Films with (100) faces that contain oxygen: work function and density of states near the Fermi level

Calculated work function and density of states near the Fermi level for 9 films with (100) faces that contain oxygen follow. Method: r2SCAN, program: VASP. Before this step, each structure was relaxed with PBEsol.

```
crystal       crystal structure                     film  work function (eV)  DOS within 0.2 eV of the Fermi level (states/eV per atom)
NbWO4(100)              P-42_1m                    7.4 Å                4.81                                                      0.128
La2CuO4(100)             I4/mmm                    4.0 Å                4.41                                                      0.204
HfWO4(100)                 Cmmm                    6.8 Å                4.36                                                      0.250
TiNbO4(100)                Cmmm                    9.9 Å                4.79                                                      0.369
W2SeO3(100)                   –  10 Å, Se at the surface                4.15                                                      0.464
Ir2SO3(100)                   –    9 Å, S at the surface                5.51                                                      0.512
IrWO4(100)                 Cmmm                    6.5 Å                5.94                                                      0.514
TiO(100)                   C2/m                   12.3 Å                3.22                                                      0.578
Ir2SeO3(100)                  –   9 Å, Se at the surface                5.13                                                      0.594
```

At the top of the work function range is IrWO4(100) with 5.94 eV. At the bottom is TiO(100) with 3.22 eV. Work function and density of states near the Fermi level show no clear relation in this table. Similar work function does not mean similar density of states near the Fermi level. NbWO4(100): 4.81 eV, 0.128 states/eV per atom. TiNbO4(100): 4.79 eV, 0.369 states/eV per atom.